Band gaps of crystals of space group Imm2

Below are the band gaps of 7 crystals of space group Imm2. The values are results of r2SCANh calculations carried out with VASP. The calculations used crystal structures relaxed with PBE. The mean atomic mass is not a result of the calculations. It follows directly from the chemical formula.

| crystal | mean atomic mass (u) | band gap (eV) |
|---|---|---|
| In2S3 | 65 | 1.8 |
| Ga3AsP2 | 58 | 2.1 |
| In3AsP2 | 80 | 1.0 |
| Li4NbBi2SbO12 | 43 | 1.7 |
| Al3Sb2As | 67 | 1.9 |
| In2Te3 | 122 | 1.0 |
| In2Se3 | 93 | 1.1 |

In the series In2S3 1.8 eV, In2Se3 1.1 eV, In2Te3 1.0 eV, one element is replaced by the next one down its group, and the band gap decreases at every step. Crystals with a larger band gap mostly have a lower mean atomic mass.

The trend is broken by Al3Sb2As and Li4NbBi2SbO12. With 1.9 eV, Al3Sb2As has a larger band gap than Li4NbBi2SbO12 with 1.7 eV, but the mean atomic mass of Al3Sb2As (67 u) is higher than that of Li4NbBi2SbO12 (43 u). The mean band gap is 1.2 eV for the 4 crystals that contain indium and 1.9 eV for all other crystals in the table.